### Table of band gap, formation energy and density for crystals of space group Cm

Each row is one of 10 crystals of space group Cm. The columns hold band gap, formation energy and density. The values come from PBEsol calculations run in VASP.

| crystal | band gap (eV) | formation energy (eV/atom) | density (g/cm³) |
|---|---|---|---|
| Cd3Cu3SeS5 | 0.00 | -0.32 | 5.05 |
| In4BSb3As2 | 0.00 | 0.06 | 5.80 |
| CoNiPbS4 | 0.00 | -0.27 | 5.75 |
| InAg3 | 0.00 | 0.00 | 10.06 |
| Y2AlIn3N6 | 0.57 | -0.69 | 6.95 |
| AlIn4AsP4 | 0.73 | -0.26 | 4.59 |
| Al5InSbAs3P2 | 0.74 | -0.35 | 3.83 |
| GaB2PN2 | 0.81 | -0.40 | 3.19 |
| MgZn3SeS3 | 1.90 | -0.90 | 3.94 |
| Ca4IBr7 | 3.91 | -2.13 | 3.56 |

Where the density is higher, the band gap is usually smaller. Compare Y2AlIn3N6 with Cd3Cu3SeS5. The density of Y2AlIn3N6, 6.95 g/cm³, is higher than the 5.05 g/cm³ of Cd3Cu3SeS5. The band gap of Y2AlIn3N6, 0.57 eV, is larger than the 0.00 eV of Cd3Cu3SeS5. This goes against the tendency. The density ranges from 3.19 g/cm³ for GaB2PN2 to 10.06 g/cm³ for InAg3. For the 3 crystals that contain phosphorus, the density averages 3.87 g/cm³. For all others it averages 5.87 g/cm³.